Using UPET 0.3.1 with PET-OMat-S, we calculated the Young's modulus, elastic constant C44 and formation energy of 12 crystals of space group P4/mmm, and the results are collected in the table.

```
crystal     Young's modulus (GPa)  C44 (GPa)  formation energy (eV/atom)
CsRbSn2Br6                   21.0          4                      -1.341
BaNa2NCl                     48.6         17                      -0.781
Al4CoNiPt2                  166.4         96                      -0.774
Ru3WSi2                     323.3        114                      -0.443
InAuPd2                     128.3         64                      -0.443
TaNbRu2                     202.4         69                      -0.264
GePbTeSe                     60.1         13                      -0.193
Ti3Zn5                      123.3         85                      -0.191
MnFeNi5Pd                   209.9        123                      -0.093
FePd                        189.9         97                      -0.056
Co5Ni2Pt3                   240.1        132                      -0.019
Nb3W                         59.4         10                       0.001
```

Across the table, elastic constant C44 mostly increases along with Young's modulus, so a higher Young's modulus tends to mean a higher elastic constant C44. TaNbRu2 and Al4CoNiPt2 run against this tendency: TaNbRu2 has the higher Young's modulus of the two (202.4 GPa against 166.4 GPa), yet its elastic constant C44 is lower (69 GPa against 96 GPa). At 132 GPa, the elastic constant C44 of Co5Ni2Pt3 is the highest listed. CsRbSn2Br6 sits at the other end with 4 GPa. Splitting the table, the 3 crystals that contain nickel average 117 GPa in elastic constant C44, while the others average 53 GPa.